Table of band gap, density and lattice parameter c for crystals of space group Cm that contain selenium

For 6 crystals of space group Cm that contain selenium, we worked out the band gap, density and lattice parameter c. The method was RPBE, and the program was SIESTA. The table shows the values. Band gaps from RPBE are usually smaller than measured ones.

| crystal | band gap (eV) | density (g/cm³) | c (Å) |
|---|---|---|---|
| Pd6Bi3SbSe4 | 0.00 | 8.73 | 8.6094 |
| Pd6BiSb3Se4 | 0.00 | 8.05 | 8.5230 |
| Cd2Hg2Te3Se | 0.00 | 6.17 | 8.1278 |
| Cd3Pb3Te3Se2S | 0.35 | 7.02 | 7.6476 |
| Cd3Pb3Te3SeS2 | 0.40 | 6.94 | 7.6132 |
| ZnBe3TeSe2S | 1.86 | 4.25 | 5.4412 |

In the table, the lattice parameter c ranges from 5.4412 Å for ZnBe3TeSe2S to 8.6094 Å for Pd6Bi3SbSe4. So Pd6Bi3SbSe4 has the largest lattice parameter c and ZnBe3TeSe2S the smallest lattice parameter c. The lattice parameter c and the band gap tend to move in opposite directions. A crystal with a larger lattice parameter c usually has a smaller band gap. The mean lattice parameter c is 6.9007 Å for the 3 crystals that contain sulfur. It is 8.4201 Å for the other crystals.